### Films with (100) faces that contain germanium: mean nearest-neighbour distance and work function

What follows is a table of mean nearest-neighbour distance and work function for 10 films with (100) faces that contain germanium, computed with PBE in GPAW.

| crystal | crystal structure | film | mean nearest-neighbour distance (Å) | work function (eV) |
|---|---|---|---|---|
| NiGe(100) | Pnma | 8.1 Å | 2.38 | 4.608 |
| CoPtGe2(100) | Pmn2_1 | 5.4 Å | 2.38 | 4.649 |
| NiPtGe(100) | I-4m2 | 3.9 Å | 2.38 | 4.925 |
| Ti2Si3Ge(100) | C2 | 4.2 Å | 2.47 | 4.232 |
| NiPtGe2(100) | Pmn2_1 | 3.7 Å | 2.49 | 4.899 |
| Mn2FeGe(100) | Ama2 | 6.2 Å | 2.50 | 4.565 |
| WSiGe(100) | Cmmm | 9.3 Å | 2.56 | 4.404 |
| Zn3Ge(100) | I4/mmm | 8.1 Å | 2.57 | 4.189 |
| LaRhGe3(100) | I4mm | 8.9 Å | 2.60 | 4.051 |
| CaYAgGe(100) | C2/m | 16.6 Å | 2.89 | 2.892 |

The work function is largest for NiPtGe(100) (4.925 eV) and smallest for CaYAgGe(100) (2.892 eV). The mean nearest-neighbour distance and the work function mostly move in opposite directions here, with a larger mean nearest-neighbour distance usually meaning a smaller work function. The tendency does not hold for NiPtGe2(100) and NiGe(100). Although NiPtGe2(100) has a larger mean nearest-neighbour distance (2.49 Å against 2.38 Å), its work function (4.899 eV) is larger than that of NiGe(100) (4.608 eV). Mn2FeGe(100) and Ti2Si3Ge(100) go against the trend as well. The mean nearest-neighbour distance of Mn2FeGe(100) is larger (2.50 Å compared with 2.47 Å), but its work function (4.565 eV) is larger than that of Ti2Si3Ge(100) (4.232 eV). If you separate out the 3 crystals that contain platinum, their mean work function is 4.824 eV, compared with 4.134 eV for the rest.